Films with (11-20) faces: calculated work function and density of states near the Fermi level

The work function and density of states near the Fermi level shown here for 12 films with (11-20) faces were obtained by calculation, with PBEsol as the method and CP2K 2026.2 as the program.

| crystal | crystal structure | film | work function (eV) | DOS within 0.2 eV of the Fermi level (states/eV per atom) |
|---|---|---|---|---|
| Li5In4(11-20) | P-3m1 | 9.4 Å | 3.91 | 0.332 |
| Ba4Ca6N5(11-20) | – | 9 Å, Ba at the surface | 1.95 | 0.353 |
| Al6Ni(11-20) | R-3m | 7.1 Å | 4.08 | 0.458 |
| TaN(11-20) | – | 9 Å, Ta at the surface | 4.56 | 0.502 |
| TaNb2N3(11-20) | P-6m2 | 8.8 Å | 4.38 | 0.533 |
| Al4CdPt(11-20) | R-3m | 4.3 Å | 4.27 | 0.541 |
| HfMoN2(11-20) | P-6m2 | 4.5 Å | 3.69 | 0.579 |
| HfTiN2(11-20) | P-6m2 | 7.6 Å | 3.83 | 0.610 |
| SrAl2(11-20) | P6/mmm | 9.3 Å | 3.88 | 0.679 |
| Ta6Cr4C5(11-20) | – | 8 Å, Cr at the surface | 3.97 | 0.680 |
| TiN(11-20) | WC type | 10.1 Å | 3.58 | 0.693 |
| PtTeSe(11-20) | P3m1 | 7.8 Å | 5.02 | 0.714 |

The density of states near the Fermi level spans from 0.332 states/eV per atom for Li5In4(11-20) up to 0.714 states/eV per atom for PtTeSe(11-20). Between the work function and the density of states near the Fermi level there is no clear relation in this table. By work function alone, Li5In4(11-20) (3.91 eV) and SrAl2(11-20) (3.88 eV) are hard to tell apart. Their densities of states near the Fermi level, 0.332 states/eV per atom and 0.679 states/eV per atom, are clearly different.